The values of effective electron mass and band gap below were calculated, not measured. They cover 7 crystals that contain sulfur and were obtained with PBE in SIESTA. All structures come from an earlier relaxation with PBEsol. No calculation was needed for the mean atomic mass. The formula gives it.

| crystal | electron mass (mₑ) | mean atomic mass (u) | band gap (eV) |
|---|---|---|---|
| Zr3HfS8 (P-43m) | 0.372 | 59 | 0.867 |
| Pb5TeSe2S2 (I4mm) | 0.543 | 139 | 0.381 |
| MgIn2S4 (spinel) | 0.374 | 55 | 1.840 |
| Ag6MoGeS8 (Pm) | 0.943 | 67 | 0.531 |
| Na6LiAgS4 (C2/m) | 0.355 | 32 | 2.525 |
| CsLuS2 (R-3m) | 0.422 | 93 | 1.908 |
| Cs2PbS3 (Cmcm) | 0.831 | 95 | 0.535 |

Na6LiAgS4 has the largest band gap in the table, at 2.525 eV. Pb5TeSe2S2 has the smallest, at 0.381 eV. Crystals with a larger band gap mostly have a smaller effective electron mass. The tendency does not hold for CsLuS2 and Zr3HfS8. CsLuS2 has a larger band gap (1.908 eV vs. 0.867 eV). Its effective electron mass is nonetheless larger (0.422 mₑ vs. 0.372 mₑ).